### Gap between filled and empty levels and defect formation energy of point defects in crystals that contain oxygen: calculated values

In the table that follows, 14 point defects in crystals that contain oxygen are listed together with their gap between filled and empty levels and defect formation energy. These values were not measured but calculated, with PBEsol in ABINIT 10.8.3.

```
crystal	crystal structure	defect	gap between filled and empty levels (eV)	defect formation energy (eV)
Li2AgAuO2	Fmmm	Au vacancy, cell of 35 atoms	0.0	0.90
Ag2O3	Fdd2	O vacancy (3-fold site), cell of 29 atoms	0.0	1.34
AlBiO3	R3c	Al-on-Bi antisite, cell of 40 atoms	3.0	-2.13
GaIn3Cd2O8	R-3m	In interstitial, cell of 29 atoms	0.0	2.90
HfWO4	P2_1	O vacancy (site 3 of 4), cell of 23 atoms	0.1	5.32
LiBO2	P2_1/c	O vacancy (4-fold site), cell of 31 atoms	2.9	6.56
Rb2KTaO8	I-42m	Rb vacancy, cell of 23 atoms	0.0	3.95
ScBiTeO2	Fmm2	Bi-on-Te antisite, −2% biaxial strain in the (110) plane, cell of 25 atoms	0.0	1.60
In2SiGeO7	Cm	O vacancy (site 4 of 5), cell of 32 atoms	2.2	3.54
AgO	I4_1/a	O vacancy, cell of 31 atoms	0.0	0.99
NaHO	P2_1/m	Na vacancy, cell of 23 atoms	0.0	3.89
Li2TaNbO6	R-3	Ta-on-Nb antisite, cell of 40 atoms	2.9	-0.66
Cd2MoSiO7	Cm	O vacancy (site 5 of 5), cell of 32 atoms	1.1	4.17
ScGaO3	R32	Ga-on-Sc antisite, cell of 40 atoms	3.6	4.11
```

Across these crystals, the gap between filled and empty levels did not follow the defect formation energy in any recognisable way. Of all the crystals listed, the O vacancy in LiBO2 had the highest defect formation energy and the Al-on-Bi antisite in AlBiO3 the lowest.

All defects were treated as neutral. Their energies were given for atoms exchanged with the pure elements.